For 13 crystals that contain cobalt we have calculated the density, volume per atom and bulk modulus with r2SCAN, and the runs were done in VASP 6.6.1. The results are tabulated below.

```
crystal	structure	density (g/cm³)	volume per atom (Å³)	bulk modulus (GPa)
CoIr3	Cu3Au type	19.746	13.363	351
Ta2Co	I4/mcm	15.200	15.325	236
Ti2Co3Ir3	R-3m	13.577	12.982	275
GaCo	CsCl type	9.295	11.492	202
CoNi	P4/mmm	9.195	10.621	223
TiInFeCo	F-43m	8.484	13.577	187
NbCoGe	half-Heusler	8.190	15.170	197
Co4N	Pm-3m	8.134	10.197	231
CoGe2	fluorite	7.736	14.610	138
CdCoO2	P4/mmm	7.277	11.600	163
CoSi	CsCl type	6.853	10.542	219
CoSiGe	P4/mmm	6.537	13.518	160
CoSi2	fluorite	5.097	12.500	199
```

The highest bulk modulus in the table belongs to CoIr3 (351 GPa), and the lowest to CoGe2 (138 GPa). By and large, the density rises with the bulk modulus. Crystals whose bulk modulus is higher tend to have a density that is higher.

Compare CoSi and TiInFeCo. Although CoSi has the higher bulk modulus (219 GPa, with 187 GPa for TiInFeCo), its density is lower, at 6.853 g/cm³ against 8.484 g/cm³. Taking only the 3 crystals that contain germanium gives a mean bulk modulus of 165 GPa. The rest of the table gives 229 GPa.